Table of band gap, lattice parameter b, volume per atom and lattice parameter c for crystals of space group P2_12_12

For 10 crystals of space group P2_12_12, the band gap, lattice parameter b, volume per atom and lattice parameter c were calculated with r2SCAN using VASP 6.6.1. The results are given in the table below.

| crystal | band gap (eV) | b (Å) | volume per atom (Å³) | c (Å) |
|---|---|---|---|---|
| SnSiO4 | 3.4 | 4.9126 | 9.69 | 5.42 |
| ZrSiO4 | 3.6 | 4.9554 | 10.06 | 5.41 |
| NbAlO4 | 2.7 | 4.9467 | 10.16 | 5.48 |
| HfVO4 | 0.0 | 5.0633 | 10.96 | 5.57 |
| HfTiO4 | 3.1 | 5.0811 | 11.19 | 5.62 |
| ZrTiO4 | 3.2 | 5.1060 | 11.40 | 5.65 |
| HfNbO4 | 0.0 | 5.2516 | 11.99 | 5.71 |
| HfSnO4 | 3.8 | 5.1987 | 12.01 | 5.72 |
| ZrHfO4 | 4.9 | 5.2233 | 12.30 | 5.73 |
| CaBrCl | 5.4 | 6.7122 | 30.62 | 8.52 |

On the whole, the lattice parameter c and the volume per atom rose together: crystals whose lattice parameter c was larger mostly also had a larger volume per atom. For SnSiO4 and ZrSiO4, the relation was reversed: SnSiO4 had the larger lattice parameter c (5.42 Å, compared with 5.41 Å), yet its volume per atom (9.69 Å³) was smaller than that of ZrSiO4 (10.06 Å³). Among these crystals, the volume per atom reached its maximum of 30.62 Å³ for CaBrCl and its minimum of 9.69 Å³ for SnSiO4.